The mean nearest-neighbour distance, formation energy and density of crystals of space group R3m that contain tin

The table below lists the calculated mean nearest-neighbour distance, formation energy and density of 10 crystals of space group R3m that contain tin, obtained with WC in SIESTA 5.4.2. The mean atomic mass in the table requires no calculation, since it follows from the formula.

```
crystal,mean nearest-neighbour distance (Å),formation energy (eV/atom),density (g/cm³),mean atomic mass (u)
NiCu4AgSn2,2.5767,0.06,9.48,82.3
SnPbTeSe,3.0745,-0.46,7.27,133.1
SnPbTeS,2.9982,-0.45,7.00,121.4
Ge2SnN4,2.0057,-0.11,6.64,45.7
GeSnTeSe,2.8867,-0.30,6.06,99.5
GeSn2C,2.3415,0.66,5.94,80.5
Ge9Sn,2.4960,0.02,5.20,77.2
SnGeSiC,2.1081,0.39,5.12,57.9
Si4Ge2SnC3,2.0376,0.36,4.41,41.2
Si9Sn,2.3788,0.07,2.86,37.1
```

The largest mean nearest-neighbour distance in the table belongs to SnPbTeSe (3.0745 Å), and the smallest to Ge2SnN4 (2.0057 Å). The mean atomic mass and the mean nearest-neighbour distance tend to rise together, with a higher mean atomic mass generally accompanied by a larger mean nearest-neighbour distance. Ge2SnN4 does not fit this tendency: its mean atomic mass is higher than that of Si9Sn (45.7 u against 37.1 u), yet its mean nearest-neighbour distance is smaller (2.0057 Å against 2.3788 Å).